# Calculated effective electron mass, transverse speed of sound, lattice parameter a and static permittivity of crystals of space group P31m

The table lists the effective electron mass, transverse speed of sound, lattice parameter a and static permittivity of 6 crystals of space group P31m. All values were calculated with PBEsol in Quantum ESPRESSO.

```json
[
  {"crystal": "Al2GaB3N6", "electron mass (mₑ)": 0.709, "transverse speed of sound (km/s)": 5.95, "a (Å)": 4.9451, "static relative permittivity": 10},
  {"crystal": "Al5GaN6", "electron mass (mₑ)": 0.288, "transverse speed of sound (km/s)": 5.58, "a (Å)": 5.4116, "static relative permittivity": 9},
  {"crystal": "Al2InSi3C3N3", "electron mass (mₑ)": 0.353, "transverse speed of sound (km/s)": 5.57, "a (Å)": 5.4461, "static relative permittivity": 11},
  {"crystal": "SiGe5C6", "electron mass (mₑ)": 0.447, "transverse speed of sound (km/s)": 5.10, "a (Å)": 5.5011, "static relative permittivity": 11},
  {"crystal": "AlIn2Si3C3N3", "electron mass (mₑ)": 0.283, "transverse speed of sound (km/s)": 4.79, "a (Å)": 5.5362, "static relative permittivity": 11},
  {"crystal": "Al6P5N", "electron mass (mₑ)": 0.377, "transverse speed of sound (km/s)": 4.45, "a (Å)": 6.4509, "static relative permittivity": 11}
]
```

Sorted by transverse speed of sound, the table starts with Al6P5N at 4.45 km/s. It ends with Al2GaB3N6 at 5.95 km/s. Sorted by lattice parameter a, the crystals stand in exactly the reverse order of that by transverse speed of sound. There is no exception.